## Gap between filled and empty levels, outward shift of the neighbours and maximum shift of a host atom across point defects in crystals that contain oxygen

The table below lists 9 point defects in crystals that contain oxygen with their gap between filled and empty levels, outward shift of the neighbours and maximum shift of a host atom, all calculated with PBE+D3(BJ) in the unnamed code.

```
crystal    crystal structure                                      defect  gap between filled and empty levels (eV)  mean outward shift of neighbours (Å)  max. shift of a host atom (Å)
MgSn5O6                   Cm  Sn vacancy (site 5 of 5), cell of 35 atoms                                       0.0                                 0.192                            0.3
ZnSn3O4                 Pmm2  Sn vacancy (site 1 of 2), cell of 31 atoms                                       0.0                                 0.189                            0.8
NbI2O                     C2                Nb vacancy, cell of 31 atoms                                       0.3                                 0.126                            0.5
WMoO4                  P-6m2                Mo vacancy, cell of 23 atoms                                       0.0                                 0.091                            0.1
MgSnO2                    Pm   O vacancy (site 4 of 6), cell of 23 atoms                                       0.7                                 0.029                            0.2
SnPbO3                  Cmcm   O vacancy (site 2 of 2), cell of 29 atoms                                       1.3                                 0.005                            0.3
NiO2                   P-3m1                 O vacancy, cell of 26 atoms                                       0.6                                -0.010                            0.0
Te6Br2O11               Cmcm   O vacancy (site 1 of 4), cell of 37 atoms                                       1.9                                -0.145                            0.2
Bi2SeO5                 Aem2   O vacancy (site 4 of 6), cell of 31 atoms                                       1.6                                -0.168                            0.5
```

Among these crystals, the Sn vacancy in MgSn5O6 has the largest outward shift of the neighbours, at 0.192 Å, and the O vacancy in Bi2SeO5 the smallest outward shift of the neighbours, at -0.168 Å. There is a general tendency for the gap between filled and empty levels to be smaller in crystals whose outward shift of the neighbours is larger. Not every pair follows this. Although the Nb vacancy in NbI2O has a larger outward shift of the neighbours than the Mo vacancy in WMoO4 (0.126 Å against 0.091 Å), its gap between filled and empty levels is larger (0.3 eV against 0.0 eV). For the 4 crystals that contain tin, the mean outward shift of the neighbours comes to 0.104 Å. The remaining crystals average -0.021 Å.